Computed formation energy, density and mean nearest-neighbour distance for crystals of four elements

Below are calculated formation energy, density and mean nearest-neighbour distance for 10 crystals of four elements. The values come from MACE-MPA-0 calculations run in MACE. No calculation is involved in the mean atomic mass. It is fixed by the formula.

| crystal | formation energy (eV/atom) | mean atomic mass (u) | density (g/cm³) | mean nearest-neighbour distance (Å) |
|---|---|---|---|---|
| CaCdSnH2 (P3m1) | −0.2206 | 54.64 | 5.03 | 2.038 |
| AlGaInP3 (Pm) | −0.4130 | 50.74 | 3.71 | 2.417 |
| NaAgIBr (R3m) | −0.9581 | 84.42 | 4.76 | 2.984 |
| Ba2CaB2O6 (C2/m) | −2.9909 | 39.30 | 4.50 | 1.736 |
| Zr2HfTiO8 (R-3m) | −3.3631 | 44.73 | 6.88 | 2.155 |
| SiGe5Sn2Pb2 (C2) | 0.1374 | 104.31 | 6.09 | 2.557 |
| Ga4Te2SeS (Pm) | −0.4110 | 80.64 | 4.63 | 2.486 |
| Ba3ZrTi2O9 (Cmmm) | −3.2631 | 49.53 | 5.93 | 2.176 |
| YbLaAl2O6 (P-3m1) | −3.0060 | 46.19 | 5.95 | 1.959 |
| Sc2ZnPbO6 (P-6m2) | −2.2436 | 45.85 | 5.85 | 2.062 |

In the table, Zr2HfTiO8 has the lowest formation energy, −3.3631 eV/atom, and SiGe5Sn2Pb2 the highest, 0.1374 eV/atom. The formation energy follows the mean atomic mass in most cases: a higher mean atomic mass, a higher formation energy. Compare NaAgIBr and CaCdSnH2: mean atomic mass 84.42 u and 54.64 u, formation energy −0.9581 eV/atom and −0.2206 eV/atom. Despite the higher mean atomic mass, NaAgIBr has the lower formation energy.